Using r2SCAN within GPAW 26.7.0, we calculated the surface energy and minimum direct gap of 10 films with (11-20) faces. The results are collected in the table.

```json
[
  {"crystal": "Al2AsP(11-20)", "crystal structure": "R3m", "film": "5.9 Å", "surface energy (J/m²)": 0.99, "minimum direct gap (eV)": 0.6},
  {"crystal": "Zn2TeSe(11-20)", "crystal structure": "R3m", "film": "6.2 Å", "surface energy (J/m²)": 0.35, "minimum direct gap (eV)": 2.3},
  {"crystal": "ZnSiN2(11-20)", "crystal structure": "P3m1", "film": "9.1 Å", "surface energy (J/m²)": 1.16, "minimum direct gap (eV)": 1.4},
  {"crystal": "ZnCdSe2(11-20)", "crystal structure": "P3m1", "film": "6.2 Å", "surface energy (J/m²)": 0.34, "minimum direct gap (eV)": 2.4},
  {"crystal": "ZnHgSeS(11-20)", "crystal structure": "R3m", "film": "8.1 Å", "surface energy (J/m²)": 0.19, "minimum direct gap (eV)": 1.6},
  {"crystal": "BaMgC2O6(11-20)", "crystal structure": "R-3m", "film": "5.0 Å", "surface energy (J/m²)": 0.88, "minimum direct gap (eV)": 4.7},
  {"crystal": "AlSb(11-20)", "crystal structure": "wurtzite", "film": "8.7 Å", "surface energy (J/m²)": 0.58, "minimum direct gap (eV)": 1.6},
  {"crystal": "Na2PtC2(11-20)", "crystal structure": "P-3m1", "film": "9.1 Å", "surface energy (J/m²)": 0.50, "minimum direct gap (eV)": 0.3},
  {"crystal": "B3AsP2(11-20)", "crystal structure": "P3m1", "film": "8.1 Å", "surface energy (J/m²)": 1.85, "minimum direct gap (eV)": 1.1},
  {"crystal": "MgSiN2(11-20)", "crystal structure": "R-3m", "film": "8.5 Å", "surface energy (J/m²)": 2.15, "minimum direct gap (eV)": 3.0}
]
```

The surface energy ranges from 0.19 J/m² for ZnHgSeS(11-20) to 2.15 J/m² for MgSiN2(11-20). The surface energy and the minimum direct gap do not appear to be correlated in any systematic way for these crystals.